This table gives calculated maximum zone-centre phonon frequency without LO shift and lattice parameter b of 11 crystals of space group Cmcm that contain silicon. The calculations were done with r2SCAN in the unnamed plane-wave code.

| crystal | max. phonon at Γ, no LO shift (cm⁻¹) | b (Å) |
|---|---|---|
| YbSi | 369.3 | 10.4861 |
| BaSi | 328.0 | 12.0222 |
| LaSi | 305.2 | 11.2942 |
| Au2SiP2 | 569.1 | 11.2424 |
| NbSi2 | 449.1 | 14.2588 |
| MgSiO3 | 828.2 | 9.0928 |
| MoSi2 | 361.0 | 12.3524 |
| VSi2 | 463.8 | 12.9560 |
| Si | 535.5 | 10.7169 |
| TiSi2 | 474.8 | 13.5140 |
| CaSi | 379.6 | 10.6938 |

MgSiO3 and LaSi mark the two ends of the range in maximum zone-centre phonon frequency without LO shift, with 828.2 cm⁻¹ and 305.2 cm⁻¹. Compared crystal by crystal, lattice parameter b and maximum zone-centre phonon frequency without LO shift follow no recognizable pattern. Similar lattice parameter b does not mean similar maximum zone-centre phonon frequency without LO shift: LaSi and Au2SiP2 have lattice parameters b of 11.2942 Å and 11.2424 Å, yet maximum zone-centre phonon frequencies without LO shift of 305.2 cm⁻¹ and 569.1 cm⁻¹.